### Crystals of three elements: band gap, effective hole mass and effective electron mass

This table gives 9 crystals of three elements with their band gap, effective hole mass and effective electron mass, calculated in VASP 6.6.1 with PBE+rVV10L+U. Before these runs, each structure was relaxed with PBEsol. Mean atomic mass is not a calculated result. It follows from the formula.

```json
[
  {"crystal": "Zn2TeSe", "structure": "P2", "band gap (eV)": 0.623, "mean atomic mass (u)": 84, "hole mass (mₑ)": 0.2, "electron mass (mₑ)": 0.08},
  {"crystal": "CdGeN2", "structure": "R-3m", "band gap (eV)": 0.356, "mean atomic mass (u)": 53, "hole mass (mₑ)": 0.6, "electron mass (mₑ)": 0.11},
  {"crystal": "FeSbO3", "structure": "P4mm", "band gap (eV)": 0.758, "mean atomic mass (u)": 45, "hole mass (mₑ)": 0.5, "electron mass (mₑ)": 0.34},
  {"crystal": "ZnGeN2", "structure": "R-3m", "band gap (eV)": 1.018, "mean atomic mass (u)": 42, "hole mass (mₑ)": 0.7, "electron mass (mₑ)": 0.35},
  {"crystal": "Na5Br2Cl3", "structure": "Immm", "band gap (eV)": 4.264, "mean atomic mass (u)": 38, "hole mass (mₑ)": 1.3, "electron mass (mₑ)": 0.36},
  {"crystal": "MgGeN2", "structure": "R-3m", "band gap (eV)": 2.433, "mean atomic mass (u)": 31, "hole mass (mₑ)": 0.7, "electron mass (mₑ)": 0.40},
  {"crystal": "Si3GeO8", "structure": "C2", "band gap (eV)": 4.548, "mean atomic mass (u)": 24, "hole mass (mₑ)": 2.5, "electron mass (mₑ)": 0.59},
  {"crystal": "Si3SnO8", "structure": "C2", "band gap (eV)": 3.521, "mean atomic mass (u)": 28, "hole mass (mₑ)": 3.8, "electron mass (mₑ)": 0.69},
  {"crystal": "TiSi3O8", "structure": "C2", "band gap (eV)": 4.992, "mean atomic mass (u)": 22, "hole mass (mₑ)": 2.9, "electron mass (mₑ)": 5.71}
]
```

The band gap of TiSi3O8, 4.992 eV, is the largest in the table. That of CdGeN2, 0.356 eV, is the smallest. Crystals with a higher mean atomic mass mostly have a smaller band gap, with some exceptions.

Compare Zn2TeSe and CdGeN2. Zn2TeSe has a higher mean atomic mass (84 u vs 53 u), but its band gap is larger: 0.623 eV vs 0.356 eV. Crystals that contain silicon (3 of them) average 4.354 eV in band gap. The others average 1.575 eV.